# Band gaps of crystals of space group R-3c

The following table gives the band gaps of 13 crystals of space group R-3c. The values are results of LDA calculations carried out in GPAW 26.7.0. Structural relaxation preceded these calculations and was done with PBEsol. The mean atomic mass is fixed by the composition and is not an outcome of the calculations.

| crystal | band gap (eV) | mean atomic mass (u) |
|---|---|---|
| ScBO3 | 4.2 | 21 |
| WSbAs3 | 0.0 | 106 |
| YAlSe3 | 0.6 | 71 |
| InBO3 | 2.8 | 35 |
| LiNO3 | 3.0 | 14 |
| LiNbO3 | 2.5 | 30 |
| LuWAs3 | 0.0 | 117 |
| TiZnO3 | 2.3 | 32 |
| AlGaO3 | 3.0 | 29 |
| AlBO3 | 5.7 | 17 |
| LuBO3 | 4.9 | 47 |
| NaSe3N | 0.0 | 55 |
| GaBO3 | 4.1 | 26 |

On the whole, the mean atomic mass is lower where the band gap is larger. A departure from this is found for LuBO3 and LiNO3. Although the band gap of LuBO3 is larger (4.9 eV versus 3.0 eV), its mean atomic mass is higher (47 u versus 14 u).